For 9 crystals of four elements I calculated the minimum direct gap and mean nearest-neighbour distance with r2SCAN+D3(BJ), using the unnamed code. The results are in the table below.

| crystal | structure | minimum direct gap (eV) | mean nearest-neighbour distance (Å) |
|---|---|---|---|
| Zr2Sn2SeS7 | P3m1 | 1.532 | 2.5795 |
| KInP2S7 | C2 | 2.527 | 2.2023 |
| InGaZnO4 | R3m | 1.797 | 1.9756 |
| Si2GeSn3N8 | Cm | 1.668 | 1.9062 |
| Li3AlGa2O6 | Cm | 1.815 | 1.7874 |
| CaCdC2O6 | R-3 | 5.114 | 1.4922 |
| CaMgC2O6 | R-3 | 6.257 | 1.4714 |
| H2C11OF4 | P-1 | 2.147 | 1.2772 |
| H2C4SN | P2_1/c | 3.097 | 1.2641 |

Mean nearest-neighbour distance ranges from 1.2641 Å for H2C4SN up to 2.5795 Å for Zr2Sn2SeS7. Where the mean nearest-neighbour distance is larger, the minimum direct gap is usually smaller. One exception is KInP2S7: its mean nearest-neighbour distance is larger than that of Si2GeSn3N8 (2.2023 Å against 1.9062 Å), yet its minimum direct gap is larger (2.527 eV against 1.668 eV). CaCdC2O6 and H2C11OF4 likewise do not fit. Of the two, CaCdC2O6 has the larger mean nearest-neighbour distance, 1.4922 Å as opposed to 1.2772 Å, yet I get a minimum direct gap of 5.114 eV for CaCdC2O6, which is larger than the 2.147 eV of H2C11OF4.